Calculated density and formation energy of crystals that contain selenium

For 17 crystals that contain selenium, we calculated the density and formation energy with vdW-DF-C09, using SIESTA, and gathered the results in the table.

```
crystal           density (g/cm³)  formation energy (eV/atom)
CaPb3Se4 (Pm-3m)            7.172                      -1.009
HfPtSe4 (P2/m)              8.404                      -0.785
Zr2TeSe2S (Cm)              5.487                      -1.413
ZrWSe4 (P3m1)               7.394                      -0.785
GeSb2Se4 (R3m)              5.784                      -0.283
Ge3Te2Se (P3m1)             5.892                      -0.185
Ga4Te2SeS (P3m1)            4.990                      -0.453
WMoSe4 (P3m1)               8.321                      -0.401
GaSbTe2Se (R3m)             6.336                      -0.239
Sb2Te2Se (R3m)              6.263                      -0.179
GaSb3Te5Se (Pm)             6.293                      -0.176
MgTiSe3 (P4mm)              3.782                      -0.831
PtWSe4 (P3m1)               9.202                      -0.245
Cu5SeS4 (R3m)               4.865                      -0.166
Hg2SeS (Cm)                 7.704                      -0.285
Pb3Te2Se (P-3m1)            8.177                      -0.468
W2TeSe2S (P3m1)             9.136                      -0.476
```

No crystal in the table exceeds the density of PtWSe4, at 9.202 g/cm³, and none falls below that of MgTiSe3, at 3.782 g/cm³. In this set, the formation energy does not follow the density in any obvious way. Among the 4 crystals that contain tungsten, the mean density is 8.513 g/cm³. The remaining crystals average 6.242 g/cm³.